## Density and mean nearest-neighbour distance for a set of crystals of space group P6_3/mmc

The density and mean nearest-neighbour distance in the following table were computed in VASP 6.6.1 with LAK, for 18 crystals of space group P6_3/mmc.

\begin{tabular}{lrr}
\hline
crystal & density (g/cm³) & mean nearest-neighbour distance (Å) \\
\hline
Ni2Sn & 9.2 & 2.55 \\
CsCaBr3 & 3.7 & 3.09 \\
HfAlPd2 & 10.0 & 2.67 \\
Ti3GeC2 & 5.3 & 2.24 \\
InNi2 & 8.9 & 2.56 \\
Ta2InC & 12.7 & 2.42 \\
CsCdBr3 & 4.5 & 3.04 \\
TiO2 & 1.8 & 1.82 \\
AlW3C2 & 13.2 & 2.25 \\
Na3Bi & 3.6 & 3.21 \\
ReB2 & 12.5 & 1.96 \\
Na3Sb & 2.7 & 3.10 \\
PtSb & 10.2 & 2.67 \\
LuGaO3 & 7.9 & 2.00 \\
TaMoN2 & 11.9 & 2.20 \\
Na2Pt & 6.2 & 2.93 \\
V2InC & 6.9 & 2.28 \\
C & 3.5 & 1.55 \\
\hline
\end{tabular}

I don't see a clear connection between the density and the mean nearest-neighbour distance in these results.